Calculated with PBEsol in FLEUR MaX-R8.1: densities of states near the Fermi level of 10 crystals of space group P6/mmm. These calculations used structures already relaxed with PBE. The mean atomic mass is not a calculated result. It follows from the formula.

```
crystal,mean atomic mass (u),DOS within 0.2 eV of the Fermi level (states/eV per atom)
Li2La,51,1.1
Ti,48,1.0
HfCo3P2,70,0.9
TaAl2,78,0.7
CaPt5,169,0.6
MoGe,84,0.6
CaLi5,12,0.6
AuBi2,205,0.5
VB2,24,0.4
CaZn5,61,0.4
```

In this table, density of states near the Fermi level and mean atomic mass show no clear relation. Split the table into the 3 crystals that contain calcium and the rest. The mean density of states near the Fermi level is 0.5 states/eV per atom in the first group and 0.7 states/eV per atom in the second.